# Table of Poisson's ratio, minimum direct gap and Young's modulus for crystals that contain zinc

This table holds Poisson's ratio, minimum direct gap and Young's modulus for 16 crystals that contain zinc, each obtained from PBE calculations run in VASP.

| crystal | structure | Poisson's ratio | minimum direct gap (eV) | Young's modulus (GPa) |
|---|---|---|---|---|
| HfZnP2 | R3m | 0.387 | 1.53 | 43 |
| MgZnRh4O8 | F-43m | 0.353 | 0.82 | 152 |
| ZnCd3Te2Se2 | P3m1 | 0.348 | 0.22 | 37 |
| Zn2Cd2TeSe3 | Pmm2 | 0.322 | 0.38 | 50 |
| ZnCdTe2 | Pmc2_1 | 0.313 | 0.76 | 44 |
| Zn2BeHgS4 | P3m1 | 0.308 | 1.05 | 76 |
| Zn4HgTeSe4 | Imm2 | 0.306 | 0.37 | 59 |
| MgZn3O4 | Pm-3m | 0.302 | 2.21 | 193 |
| Zn6BeCdS8 | P-42m | 0.299 | 2.08 | 84 |
| ZnS | wurtzite | 0.297 | 2.08 | 84 |
| ZnSe | wurtzite | 0.296 | 1.18 | 69 |
| Zn4HgTe5 | Imm2 | 0.293 | 0.53 | 52 |
| ZnTe | P6_422 | 0.272 | 0.27 | 65 |
| ZnBe3O4 | I-42m | 0.260 | 4.31 | 267 |
| ZnBeS2 | I-42d | 0.256 | 3.22 | 118 |
| ZnHg2Se3 | C2 | 0.245 | 1.01 | 23 |

A larger minimum direct gap tends to go with a higher Young's modulus in this set. Compare ZnHg2Se3 with ZnTe: minimum direct gap 1.01 eV and 0.27 eV, Young's modulus 23 GPa and 65 GPa. Here the larger minimum direct gap comes with the lower Young's modulus.